**Computed band gaps of crystals of space group P1**

Calculations with HSE06@PBE, run in GPAW, gave the band gaps of 13 crystals of space group P1, which are listed in the table. The geometries came from an earlier relaxation with PBEsol. The column for mean atomic mass was filled in from the formulas, not from the calculations.

| crystal | mean atomic mass (u) | band gap (eV) |
|---|---|---|
| In2Se2S | 84 | 1.93 |
| Ge2PbTe2Se | 114 | 0.91 |
| Te4Se5 | 101 | 0.64 |
| AlGa10SbP12 | 51 | 0.74 |
| Zn4Cd8Te4Se3S5 | 86 | 1.52 |
| Y2TaNbO8 | 48 | 4.71 |
| ZrHfW2N4O4 | 63 | 1.98 |
| GeSnBi2Te5 | 139 | 0.38 |
| ZnBe2Cd3O6 | 43 | 2.21 |
| Hf3Si2Ge2SnO16 | 46 | 5.45 |
| Al3Ga2InAs4P2 | 58 | 1.94 |
| SiGe2SnO8 | 35 | 5.17 |
| Al3Ga2InAs2P4 | 51 | 2.06 |

On the whole, the mean atomic mass was lower where the band gap was larger, although the tendency was not strict. Against this tendency, In2Se2S had a larger band gap than AlGa10SbP12 (1.93 eV against 0.74 eV) but a mean atomic mass that was higher (84 u against 51 u). The band gap ranged from 0.38 eV for GeSnBi2Te5 to 5.45 eV for Hf3Si2Ge2SnO16, so these two crystals had the smallest and the largest band gap in the set. The results did not tell us which of these crystals can actually be made, and some of them have so far existed only on paper.